The following table gives the mean nearest-neighbour distance and density of 18 crystals that contain osmium, as calculated in SevenNet with SevenNet-0. Unlike the other columns, the mean atomic mass comes from the formula alone, not from the calculations.

| crystal | structure | mean nearest-neighbour distance (Å) | mean atomic mass (u) | density (g/cm³) |
|---|---|---|---|---|
| CoOs | WC type | 2.5760 | 125 | 16.25 |
| CoOs | P-3m1 | 2.5343 | 125 | 16.12 |
| ZrOs2 | P6_3/mmc | 2.7271 | 157 | 15.29 |
| YOs2 | P6_3/mmc | 2.7882 | 156 | 14.27 |
| TiOs | CsCl type | 2.6830 | 119 | 13.30 |
| OsSi | P2_13 | 2.3860 | 109 | 13.16 |
| ZrOs | CsCl type | 2.8521 | 141 | 13.09 |
| Ti2MnOs | Heusler | 2.6384 | 85 | 10.01 |
| ScVMnOs | F-43m | 2.6781 | 85 | 9.58 |
| TaOsBi2O8 | I-4 | 1.9735 | 76 | 9.16 |
| Os2Sb2O7 | Fd-3m | 2.0669 | 67 | 9.12 |
| LiOsO3 | R3c | 1.9641 | 49 | 8.11 |
| TaOsSb2O8 | I-4 | 1.9640 | 62 | 7.76 |
| CsOs2O6 | Fd-3m | 2.0730 | 68 | 7.45 |
| CaOsTeO2 | P4/mmm | 2.3393 | 78 | 7.14 |
| CaOsSO2 | P4/mmm | 2.2109 | 59 | 6.50 |
| Li2NbOsO6 | R-3 | 1.9817 | 39 | 6.04 |
| Mg2OsH6 | Fm-3m | 1.8433 | 27 | 5.45 |

In most cases, a larger mean nearest-neighbour distance goes together with a higher mean atomic mass. One exception: CaOsSO2 has a larger mean nearest-neighbour distance than TaOsBi2O8 (2.2109 Å against 1.9735 Å), while the mean atomic mass of CaOsSO2 is lower (59 u against 76 u). ScVMnOs and CoOs (P-3m1) likewise go against the tendency. With a mean nearest-neighbour distance of 2.6781 Å, ScVMnOs is above CoOs (P-3m1) at 2.5343 Å. Even so, the mean atomic mass of ScVMnOs is lower: 85 u against 125 u.